### Computed lattice parameter c, elastic constant C11, mean nearest-neighbour distance and elastic constant C33 for crystals with the wurtzite structure

This entry records the lattice parameter c, elastic constant C11, mean nearest-neighbour distance and elastic constant C33 of 13 crystals with the wurtzite structure. The values came from PBEsol calculations run in GPAW 26.7.0.

```
crystal	c (Å)	C11 (GPa)	mean nearest-neighbour distance (Å)	C33 (GPa)
AgCl	6.6642	45.61	2.54	38.35
MgTe	7.4080	52.42	2.79	56.20
HgTe	7.5432	61.38	2.82	72.84
HgSe	7.1058	70.57	2.66	81.15
HgS	6.8002	81.86	2.55	91.59
InP	6.8034	114.21	2.54	132.33
AlAs	6.5914	128.21	2.46	146.59
AlP	6.3452	151.41	2.37	171.10
GaP	6.3699	159.22	2.37	184.90
InN	5.7069	216.80	2.15	225.35
SnC	5.8105	270.78	2.17	302.01
BAs	5.5625	333.79	2.06	377.22
BP	5.2784	412.75	1.95	464.60
```

The sequence by elastic constant C33 and the sequence by elastic constant C11 were the same throughout the table. Mean elastic constant C33: 81.86 GPa for the 3 crystals that contain mercury, 209.87 GPa for the others.

Series: BP 464.60 GPa, AlP 171.10 GPa, GaP 184.90 GPa, InP 132.33 GPa. Down the group, the elastic constant C33 neither rose nor fell all the way. The highest elastic constant C33 in the table was found for BP, at 464.60 GPa. The lowest elastic constant C33 was that of AgCl, at 38.35 GPa.